# The density, formation energy and mean nearest-neighbour distance of crystals of space group R3m

For 10 crystals of space group R3m, the table gives the density, formation energy and mean nearest-neighbour distance as calculated with SevenNet-l3i5+D3(BJ) in SevenNet 0.13.0. The mean atomic mass is not a result of the calculations but follows from the formula.

| crystal | density (g/cm³) | formation energy (eV/atom) | mean nearest-neighbour distance (Å) | mean atomic mass (u) |
|---|---|---|---|---|
| BaTiO3 | 5.9 | −3.18 | 2.07 | 46.6 |
| Si3CO8 | 2.0 | −2.19 | 1.50 | 18.7 |
| ZnGaTlO4 | 7.6 | −1.36 | 2.02 | 57.6 |
| ScAgS2 | 4.4 | −1.33 | 2.49 | 54.2 |
| ScAgSe2 | 5.6 | −1.09 | 2.61 | 77.7 |
| K2SI3Br3 | 4.0 | −0.98 | 2.87 | 81.2 |
| ScAgTe2 | 5.9 | −0.77 | 2.77 | 102.0 |
| ZnHgS2 | 6.1 | −0.51 | 2.41 | 82.5 |
| GaAlP2 | 3.3 | −0.50 | 2.35 | 39.7 |
| AlGaSbAs | 4.8 | −0.23 | 2.50 | 73.3 |

Crystals with a higher mean atomic mass tend to have a larger mean nearest-neighbour distance as well. The tendency does not hold for ZnGaTlO4 and GaAlP2: the mean atomic mass of ZnGaTlO4 is higher (57.6 u against 39.7 u), but its mean nearest-neighbour distance, 2.02 Å, is smaller than that of GaAlP2, 2.35 Å.